The table below lists the density of states near the Fermi level and work function of 11 films that contain carbon, calculated with r2SCAN in the unnamed plane-wave code. The atomic positions and cell parameters were fixed at the result of a preceding relaxation with PBE.

```
crystal          crystal structure   film  DOS within 0.2 eV of the Fermi level (states/eV per atom)  work function (eV)
Nb4V2C3(110)                  C2/m  9.0 Å                                                       0.64               3.095
Nb2AlC(10-10)             P6_3/mmc  8.1 Å                                                       0.61               4.191
NbMo2CN2(11-20)               P3m1  5.8 Å                                                       0.58               4.297
TaVC2(11-20)                  R-3m  4.6 Å                                                       0.55               4.139
Nb2WCN2(11-20)                P3m1  7.4 Å                                                       0.50               4.281
Zr2SnC(11-20)             P6_3/mmc  8.4 Å                                                       0.47               3.500
HfNbCN(11-20)                  R3m  8.0 Å                                                       0.37               3.332
HfTiCN(11-20)                  R3m  7.9 Å                                                       0.27               3.214
Hf4C3N(11-20)                 R-3m  8.2 Å                                                       0.26               3.516
ZrHfCN(11-20)                  R3m  8.2 Å                                                       0.25               3.044
Si5C3(11-20)                   R3m  4.8 Å                                                       0.24               4.784
```

Of the crystals in the table, Si5C3(11-20) has the largest work function at 4.784 eV, and ZrHfCN(11-20) the smallest at 3.044 eV. No clear relation between the work function and the density of states near the Fermi level can be seen in this table. The mean work function is 3.276 eV for the 4 crystals that contain hafnium and 4.041 eV for all other crystals in the table. Although the work function is almost identical for Nb4V2C3(110) (3.095 eV) and ZrHfCN(11-20) (3.044 eV), the density of states near the Fermi level is 0.64 states/eV per atom for the former and 0.25 states/eV per atom for the latter.